**Results for crystals that contain selenium: minimum direct gaps**

For this report I calculated the minimum direct gaps of 13 crystals that contain selenium with LAK, using VASP, and the results are collected in the table. The atomic positions and cell shapes come from a relaxation that I had done before with PBE. Unlike the other columns, the mean atomic mass comes from the formula and not from the calculations.

<table>
<tr><th>crystal</th><th>structure</th><th>minimum direct gap (eV)</th><th>mean atomic mass (u)</th></tr>
<tr><td>AlGaCu2Se4</td><td>I-4</td><td>1.14</td><td>67.5</td></tr>
<tr><td>AlH3Se3</td><td>P2_12_12_1</td><td>2.42</td><td>38.1</td></tr>
<tr><td>SrPSe3</td><td>P2_1/c</td><td>2.74</td><td>71.1</td></tr>
<tr><td>PbSe</td><td>rock salt</td><td>1.06</td><td>143.1</td></tr>
<tr><td>Be3Cd3Se5S</td><td>P3m1</td><td>1.76</td><td>65.9</td></tr>
<tr><td>CsInTeSe</td><td>Pmm2</td><td>0.55</td><td>113.6</td></tr>
<tr><td>Pb3TeSe2</td><td>Immm</td><td>0.98</td><td>151.2</td></tr>
<tr><td>Na2Nb2Se3O3</td><td>R3</td><td>1.11</td><td>51.7</td></tr>
<tr><td>AlAgSeS</td><td>I2_12_12_1</td><td>2.41</td><td>61.5</td></tr>
<tr><td>ZnCd3Te3Se</td><td>R3m</td><td>1.02</td><td>108.0</td></tr>
<tr><td>Cd2SeS</td><td>R-3m</td><td>0.70</td><td>84.0</td></tr>
<tr><td>Rb2Pd3Se4</td><td>Fddd</td><td>1.32</td><td>89.6</td></tr>
<tr><td>Ge2Sn4Te5Se</td><td>P3m1</td><td>0.56</td><td>111.4</td></tr>
</table>

In general I found that a higher mean atomic mass goes together with a smaller minimum direct gap, but not in every case. An example that breaks the pattern is SrPSe3 compared with Na2Nb2Se3O3. Its mean atomic mass (71.1 u) is higher than that of Na2Nb2Se3O3 (51.7 u), and still its minimum direct gap (2.74 eV) is larger than the 1.11 eV of Na2Nb2Se3O3. Of all the crystals in the table, SrPSe3 has the largest minimum direct gap (2.74 eV) and CsInTeSe the smallest (0.55 eV).